For 7 films with (010) faces that contain oxygen, I calculated the minimum direct gap, electron affinity and ionisation energy with HSEsol as implemented in VASP 6.6.1. The results are collected in the following table. Prior to these calculations, the crystal structures were relaxed with r2SCAN.

| crystal | crystal structure | film | minimum direct gap (eV) | electron affinity (eV) | ionisation energy (eV) |
|---|---|---|---|---|---|
| Sc2HfGeO7(010) | Cm | 13.2 Å | 5.546 | 2.3 | 7.8 |
| TiGeO4(010) | Cmmm | 9.8 Å | 2.257 | 6.4 | 8.6 |
| MgV2O6(010) | C2/m | 3.5 Å | 4.114 | 4.5 | 8.6 |
| ZrTiO4(010) | P2_1/m | 5.8 Å | 5.671 | 3.0 | 8.6 |
| MgZn2CdO4(010) | Amm2 | 8.0 Å | 0.646 | 5.0 | 5.6 |
| HfSnO4(010) | Pnc2 | 9.8 Å | 3.948 | 4.9 | 8.8 |
| Li2TiO3(010) | C2/c | 4.3 Å | 3.808 | 3.3 | 7.1 |

I obtain the largest electron affinity for TiGeO4(010), with 6.4 eV, and the smallest for Sc2HfGeO7(010), with 2.3 eV. As a rule, though with some exceptions, I find a smaller minimum direct gap for crystals whose electron affinity is larger. This does not hold for TiGeO4(010) and MgZn2CdO4(010). Although the electron affinity of TiGeO4(010) is larger (6.4 eV compared with 5.0 eV), its minimum direct gap of 2.257 eV is larger than the 0.646 eV of MgZn2CdO4(010).